For 11 crystals that contain cadmium, Poisson's ratio, elastic constant C13 and Young's modulus were calculated with r2SCAN, using GPAW. The table gives the results. Unlike the other columns, the mean atomic mass needs no calculation. The formula fixes it.

| crystal | structure | mean atomic mass (u) | Poisson's ratio | C13 (GPa) | Young's modulus (GPa) |
|---|---|---|---|---|---|
| Ga2CdGeAs4 | I-42m | 78.02 | 0.26 | 51 | 98 |
| CdGeP2 | I-42d | 61.75 | 0.28 | 59 | 100 |
| Zn2CdTe3 | P3m1 | 104.33 | 0.31 | 28 | 54 |
| AlCdAsSe | R3m | 73.32 | 0.31 | 39 | 74 |
| ZnCdTe2 | I-42d | 108.25 | 0.31 | 37 | 51 |
| Zn2CdSe3 | P3m1 | 80.01 | 0.33 | 38 | 62 |
| ZnCd2Te3 | P3m1 | 112.17 | 0.33 | 28 | 45 |
| ZnCdSe2 | I-42d | 83.93 | 0.33 | 50 | 58 |
| ZnCdSe2 | R3m | 83.93 | 0.34 | 38 | 56 |
| Cd2HgTe2Se | I-4m2 | 126.60 | 0.35 | 38 | 39 |
| Cd3HgSeS3 | P3m1 | 89.12 | 0.38 | 43 | 43 |

Sorting by mean atomic mass brings out an inverse trend. A higher mean atomic mass generally means a lower elastic constant C13. Cd2HgTe2Se and Zn2CdTe3 go against this. Cd2HgTe2Se has the higher mean atomic mass (126.60 u against 104.33 u), yet its elastic constant C13 is higher: 38 GPa against 28 GPa. Also against the tendency: Cd3HgSeS3 has a higher mean atomic mass than Zn2CdSe3 (89.12 u and 80.01 u), while its elastic constant C13 is higher (43 GPa and 38 GPa).